### Films that contain strontium and their calculated ionisation energy, electron affinity and minimum direct gap

The following table presents calculated values of the ionisation energy, electron affinity and minimum direct gap for 8 films that contain strontium. The calculations were performed in GPAW with HSE06@PBE. The crystal structures used in these calculations had previously been relaxed with PBEsol.

\begin{tabular}{lrrrrr}
\hline
crystal & crystal structure & film & ionisation energy (eV) & electron affinity (eV) & minimum direct gap (eV) \\
\hline
Sr2MgB2S6(100) & C2/m & 4.8 Å & 5.02 & 1.99 & 3.062 \\
Sr3As4(010) & Fdd2 & 8.9 Å & 3.62 & 2.39 & 1.342 \\
SrO(001) & rock salt & 15.4 Å & 4.84 & 1.00 & 3.842 \\
Sr2InPO6(110) & Fm-3m & 5.4 Å & 5.79 & 2.30 & 3.501 \\
Sr3GaN3(0001) & P6\_3/m & 13.4 Å & 4.17 & 2.59 & 1.695 \\
SrZnNF(100) & P4/nmm & 5.5 Å & 4.32 & 2.58 & 1.809 \\
BaSrNF(11-20) & R3m & 3.8 Å & 2.65 & 1.34 & 1.317 \\
SrF2(010) & Pnma & 3.8 Å & 10.17 & 1.28 & 8.899 \\
\hline
\end{tabular}

As a general tendency, rather than a rule, the crystals with a larger minimum direct gap are also those with a higher ionisation energy. The tendency does not hold for SrO(001) and Sr2MgB2S6(100). The minimum direct gap is 3.842 eV for SrO(001) and 3.062 eV for Sr2MgB2S6(100), but the ionisation energy of SrO(001), 4.84 eV, is lower than the 5.02 eV of Sr2MgB2S6(100). Of the crystals in the table, SrF2(010) has the largest minimum direct gap (8.899 eV) and BaSrNF(11-20) the smallest (1.317 eV).